Debye temperature and mean nearest-neighbour distance of crystals of the Cu3Au type: calculated values

The values in the table are the Debye temperature and mean nearest-neighbour distance of 20 crystals of the Cu3Au type, each calculated with r2SCAN in the unnamed plane-wave code.

| crystal | elastic Debye temperature (K) | mean nearest-neighbour distance (Å) |
|---|---|---|
| NbPt3 | 278.66 | 2.810 |
| Rh3Mo | 502.31 | 2.708 |
| Cd3Pd | 207.70 | 2.971 |
| YIn3 | 226.69 | 3.264 |
| AlCu3 | 386.34 | 2.575 |
| PdPt3 | 242.34 | 2.778 |
| Rh3Ru | 526.31 | 2.683 |
| GaPt3 | 298.04 | 2.763 |
| LuGa3 | 283.05 | 2.945 |
| Ac3La | 104.99 | 3.959 |
| Th3Sc | 186.24 | 3.515 |
| Ti3Zn | 424.06 | 2.829 |
| YAl3 | 528.97 | 3.002 |
| ThSn3 | 203.27 | 3.354 |
| NiMo3 | 383.44 | 2.723 |
| VPt3 | 349.09 | 2.756 |
| TaPt3 | 255.69 | 2.808 |
| LiCd3 | 178.20 | 3.047 |
| VRh3 | 545.89 | 2.668 |
| ThSc3 | 263.06 | 3.350 |

The Debye temperature ranged from 104.99 K for Ac3La to 545.89 K for VRh3. The Debye temperature and the mean nearest-neighbour distance tended to move in opposite directions in this table. Not every pair followed this tendency. YAl3 had the higher Debye temperature (528.97 K against 298.04 K for GaPt3), yet its mean nearest-neighbour distance was larger: 3.002 Å against 2.763 Å. A similar departure appeared when LuGa3 was set beside PdPt3. Although the Debye temperature of LuGa3 was higher, at 283.05 K to 242.34 K, its mean nearest-neighbour distance was larger, at 2.945 Å against 2.778 Å. Averaged over the 3 crystals that contain rhodium, the Debye temperature came to 524.84 K. For the others it was 282.34 K. The series VPt3 349.09 K, NbPt3 278.66 K, TaPt3 255.69 K replaced one element by the next one down its group, and the Debye temperature dropped with each step.